# Computed elastic constant C13 and Debye temperature of crystals that contain sodium

Calculations with PET-MAD-S 1.6, performed in UPET 0.3.1, yield the elastic constant C13 and Debye temperature of the 10 crystals that contain sodium listed below. No calculation enters the mean atomic mass, which is given by the formula of each crystal.

```
crystal        structure  C13 (GPa)  mean atomic mass (u)  elastic Debye temperature (K)
Na2MgF4           I4/mmm         32                 20.90                          504.8
NaLuSeS           I4_1md         20                 77.25                          305.2
NaSnP             P6_3mc         20                 57.56                          296.0
NaHfCuN2           P-4m2         24                 58.61                          282.6
NaSc2AgTe2Se2     P4/mmm         32                 79.24                          281.2
NaLiBr2           P4/mmm         12                 47.43                          242.7
Na6BiP             P-6m2          4                 47.24                          207.3
NaAlGa3           P6/mmm         43                 51.83                          200.6
Na6BiAs            P-6m2          5                 52.73                          194.7
NaAsTeSe             R3m         22                 76.12                          187.9
```

Within this table, the Debye temperature and the elastic constant C13 show no clear relation. The elastic constant C13 ranges from 4 GPa for Na6BiP to 43 GPa for NaAlGa3.